Formation energy, minimum direct gap and effective hole mass in crystals of space group R3m

The table below lists the formation energy, minimum direct gap and effective hole mass of 14 crystals of space group R3m, all of which I calculated with optB88-vdW in CP2K.

| crystal | formation energy (eV/atom) | minimum direct gap (eV) | hole mass (mₑ) |
|---|---|---|---|
| SnBiSbTe4 | -0.23 | 0.353 | 0.1 |
| BiSbTeSe2 | -0.24 | 0.375 | 0.2 |
| Al2SbAs | -0.42 | 0.449 | 0.2 |
| GeBiSbTe4 | -0.16 | 0.322 | 0.2 |
| GeBi2Te4 | -0.20 | 0.386 | 0.3 |
| MgZnSe2 | -0.99 | 1.391 | 0.3 |
| GaInAsCl | -0.47 | 1.170 | 0.3 |
| AlGa4N5 | -0.83 | 1.787 | 0.4 |
| Sc2TeSe2 | -1.61 | 1.106 | 0.4 |
| MgPbS2 | -1.03 | 1.660 | 0.7 |
| AlInAsCl | -0.57 | 1.510 | 0.8 |
| Cd3PbS4 | -0.71 | 1.279 | 1.0 |
| ScInAsCl | -1.04 | 1.590 | 1.2 |
| ScZnAsSe | -0.83 | 1.624 | 1.6 |

I find the largest minimum direct gap for AlGa4N5 and the smallest for GeBiSbTe4, at 1.787 eV and 0.322 eV respectively. A larger minimum direct gap mostly goes with a larger effective hole mass in this table. Compare AlGa4N5 and Cd3PbS4. Although the minimum direct gap of AlGa4N5 (1.787 eV) is larger than that of Cd3PbS4 (1.279 eV), the effective hole mass of AlGa4N5 (0.4 mₑ) is smaller than that of Cd3PbS4 (1.0 mₑ).